The table lists mean nearest-neighbour distance, formation energy and density for 7 crystals of space group Pm. All values were calculated with WC in SIESTA 5.4.2.

| crystal | mean nearest-neighbour distance (Å) | formation energy (eV/atom) | density (g/cm³) |
|---|---|---|---|
| Si7Ge9 | 2.401 | 0.02 | 4.023 |
| Si7Sn9 | 2.543 | 0.16 | 4.651 |
| In4AsP3 | 2.567 | -0.19 | 4.925 |
| Ti2PdPtSi4 | 2.468 | -0.53 | 6.919 |
| Co2Pt2Si3Ge | 2.309 | -0.58 | 10.143 |
| Hf3Ta5Si8 | 2.518 | -0.61 | 10.987 |
| Pt4Si3Ge | 2.447 | -0.63 | 12.578 |

- 0.16 eV/atom for Si7Sn9 is the highest formation energy listed. The lowest is -0.63 eV/atom, for Pt4Si3Ge.
- Sorting by density brings out an inverse trend. A higher density generally means a lower formation energy.
- The tendency does not always hold. For Si7Sn9, the density is higher than for Si7Ge9 (4.651 g/cm³ against 4.023 g/cm³), and still its formation energy is higher (0.16 eV/atom against 0.02 eV/atom).